Calculated with LDA in SIESTA 5.4.2: densities for 10 crystals that contain antimony. The mean atomic mass is fixed by the formula and is not a result of the runs.

```
crystal    structure  mean atomic mass (u)  density (g/cm³)
Al4SbAsP2         Cm                    46              3.3
Ca2SbI          P3m1                    82              3.8
LiSbO2          P3m1                    40              4.7
Ga4InSbP4        R3m                    64              4.7
Sb2TeS2          R3m                    87              5.6
In3SbAs2        Imm2                   103              5.7
LiSbTe2         R-3m                    96              5.9
BSb             P3m1                    66              6.2
BiSb3Te6         R3m                   134              7.1
Bi2SbTe3       P-3m1                   154              8.1
```

The density of Bi2SbTe3, 8.1 g/cm³, is the highest in the table. That of Al4SbAsP2, 3.3 g/cm³, is the lowest. On the whole, mean atomic mass follows density: the higher the density, the higher the mean atomic mass, with exceptions. Compare BSb and Sb2TeS2. BSb has a higher density (6.2 g/cm³ vs 5.6 g/cm³), but its mean atomic mass is lower: 66 u vs 87 u. The lower density of Sb2TeS2 comes from a larger volume per atom (25.685 Å³, against 17.789 Å³ for BSb), which more than makes up for its heavier atoms. Density averages 6.7 g/cm³ over the 4 crystals that contain tellurium and 4.7 g/cm³ over the remaining ones.